**Band gap and electron affinity for a set of films that contain fluorine**

The band gap and electron affinity in the following table were computed in VASP with PBE, for 6 films that contain fluorine. These values were computed on structures that had already been relaxed with LDA.

| crystal | crystal structure | film | band gap (eV) | electron affinity (eV) |
|---|---|---|---|---|
| LiF(001) | rock salt | 5.9 Å | 6.861 | 0.769 |
| NaF(001) | rock salt | 9.0 Å | 5.808 | 0.972 |
| RbGaHF3(100) | – | 7 Å, H at the surface | 6.044 | 1.206 |
| RbGaBrF3(100) | – | 7 Å, Br at the surface | 4.274 | 2.719 |
| RbGaClF3(100) | – | 7 Å, Cl at the surface | 5.214 | 2.791 |
| RbGaF4(100) | I-4m2 | 14.8 Å | 4.857 | 3.635 |

The band gap ranges from 4.274 eV for RbGaBrF3(100) to 6.861 eV for LiF(001). Crystals with a larger electron affinity mostly have a smaller band gap. This does not hold for RbGaHF3(100) and NaF(001). Although RbGaHF3(100) has a larger electron affinity, 1.206 eV against 0.972 eV, its band gap of 6.044 eV is larger than the 5.808 eV of NaF(001).